# Overview of the calculated formation energy and elastic constant C44 of crystals that contain barium

Listed below are the formation energy and elastic constant C44 of 6 crystals that contain barium, as calculated with rev-vdW-DF2 using CP2K 2026.2.

```
crystal,structure,formation energy (eV/atom),C44 (GPa)
BaLiSb,P-6m2,-0.94,17
Ba2Bi2Se5,P-3m1,-1.11,29
K3BaSe2I,P4/mmm,-1.43,5
K3BaSe2Br,P4/mmm,-1.53,5
K3BaSe2Cl,P4/mmm,-1.58,6
Ba3Te2Se,P-6m2,-1.86,21
```

Within this set, the elastic constants C44 and formation energies show no evident correlation. When the crystals are divided according to whether they contain potassium, the mean elastic constant C44 is 5 GPa for the 3 that do and 22 GPa for those that do not.